## Mean nearest-neighbour distance and density of crystals that contain lead

For 13 crystals that contain lead we calculated the mean nearest-neighbour distance and density with SevenNet-l3i5, using SevenNet. The results are collected in the table below. The mean atomic mass is not a calculated quantity but follows directly from the chemical formula.

| crystal | structure | mean atomic mass (u) | mean nearest-neighbour distance (Å) | density (g/cm³) |
|---|---|---|---|---|
| TiAl2PbO6 | P-3m1 | 40.50 | 1.9219 | 5.8 |
| BaTi2PbO6 | Amm2 | 53.63 | 2.0302 | 6.7 |
| SrPbSb4O12 | P-31m | 54.10 | 2.0859 | 5.9 |
| SiSnPb2O8 | Immm | 57.43 | 1.9356 | 7.7 |
| TiSnPb2O6 | I4/m | 67.70 | 2.1388 | 8.4 |
| BaZrHfPbO6 | Pmm2 | 71.02 | 2.2001 | 7.8 |
| LiPb2BiO6 | P4/mmm | 72.63 | 2.2952 | 7.8 |
| ZrSn2Pb3O9 | Pmm2 | 72.95 | 2.1587 | 8.3 |
| SrTa2PbO6 | Fm-3m | 75.27 | 2.2100 | 9.2 |
| Ba2HfPbO6 | Fm-3m | 75.63 | 2.2782 | 8.0 |
| PbSnS2 | R-3m | 97.51 | 2.9503 | 6.2 |
| HfAg2PbSe4 | I-4 | 114.66 | 2.6307 | 6.1 |
| ZnHgPb6Se8 | P2/m | 133.81 | 2.7910 | 7.5 |

Of the crystals considered, PbSnS2 has the largest mean nearest-neighbour distance, at 2.9503 Å, whereas TiAl2PbO6, at 1.9219 Å, has the smallest. Crystals with a larger mean nearest-neighbour distance generally have a higher mean atomic mass as well. The comparison of LiPb2BiO6 with SrTa2PbO6 runs counter to this trend. Although LiPb2BiO6 has the larger mean nearest-neighbour distance of the two (2.2952 Å against 2.2100 Å), its mean atomic mass is lower (72.63 u against 75.27 u).